## Table of density and Debye temperature for crystals of four elements

The values below are calculated, not measured. They give the density and Debye temperature of 6 crystals of four elements, from LDA runs in CP2K. Volumes from LDA are usually slightly too small. The densities are then slightly too high. The calculations say nothing about whether each crystal can be made. Some of them exist only on paper.

\begin{tabular}{lrrr}
\hline
crystal & structure & density (g/cm³) & elastic Debye temperature (K) \\
\hline
BPS2O2 & C2 & 2.660 & 570.3 \\
Cu2HgSiTe4 & Aem2 & 6.637 & 209.4 \\
Al2InSbP2 & I-4m2 & 4.034 & 350.6 \\
ScSbTe2Se & R3m & 6.071 & 240.1 \\
GaIn2SbP2 & P3m1 & 5.178 & 286.8 \\
AlIn2Sb2As & P3m1 & 5.340 & 237.2 \\
\hline
\end{tabular}

Of all crystals here, Cu2HgSiTe4 has the highest density. Its value is 6.637 g/cm³. The lowest density belongs to BPS2O2, with 2.660 g/cm³. The Debye temperature and the density tend to move in opposite ways. A higher Debye temperature usually comes with a lower density. Among the departures from this tendency is ScSbTe2Se. Its Debye temperature of 240.1 K exceeds the 237.2 K of AlIn2Sb2As, whereas its density (6.071 g/cm³) is higher than the 5.340 g/cm³ found for AlIn2Sb2As. Split the table in two. The 3 crystals that contain phosphorus have a mean density of 3.957 g/cm³. The remaining ones average 6.016 g/cm³.